Crystals that contain aluminium, computed formation energy and volume per atom

The table lists formation energy and volume per atom for 10 crystals that contain aluminium, calculated with PW91 in GPAW.

```json
[
  {"crystal": "ScAlO3", "structure": "R3c", "formation energy (eV/atom)": -3.280, "volume per atom (Å³)": 10.033},
  {"crystal": "AlInO3", "structure": "R3c", "formation energy (eV/atom)": -2.258, "volume per atom (Å³)": 10.519},
  {"crystal": "AlGaIn2O6", "structure": "P-6m2", "formation energy (eV/atom)": -2.001, "volume per atom (Å³)": 11.657},
  {"crystal": "Ti4Al3Si4Ge", "structure": "C2", "formation energy (eV/atom)": -0.394, "volume per atom (Å³)": 15.399},
  {"crystal": "AlGaIn2S6", "structure": "P-6m2", "formation energy (eV/atom)": -0.627, "volume per atom (Å³)": 21.487},
  {"crystal": "Al2AsP", "structure": "Pmm2", "formation energy (eV/atom)": -0.599, "volume per atom (Å³)": 22.132},
  {"crystal": "Al2AsP", "structure": "P-4m2", "formation energy (eV/atom)": -0.600, "volume per atom (Å³)": 22.133},
  {"crystal": "AlGaIn2Se6", "structure": "P-6m2", "formation energy (eV/atom)": -0.484, "volume per atom (Å³)": 25.383},
  {"crystal": "AlGaSbAs", "structure": "Pmm2", "formation energy (eV/atom)": -0.286, "volume per atom (Å³)": 26.695},
  {"crystal": "AlIn3As4", "structure": "P-43m", "formation energy (eV/atom)": -0.313, "volume per atom (Å³)": 27.756}
]
```

The table shows a tendency for formation energy to follow volume per atom. Crystals with a larger volume per atom mostly have a higher formation energy. An exception: Al2AsP (P-4m2) has a larger volume per atom than Ti4Al3Si4Ge (22.133 Å³, 15.399 Å³), while its formation energy of -0.600 eV/atom is lower than the -0.394 eV/atom of Ti4Al3Si4Ge. Down the group, volume per atom rises at each step: AlGaIn2O6 11.657 Å³, AlGaIn2S6 21.487 Å³, AlGaIn2Se6 25.383 Å³. AlIn3As4 has the largest volume per atom, 27.756 Å³. ScAlO3 has the smallest, 10.033 Å³. Averaged over the 3 crystals that contain oxygen, volume per atom is 10.736 Å³. Over the remaining crystals it is 22.998 Å³.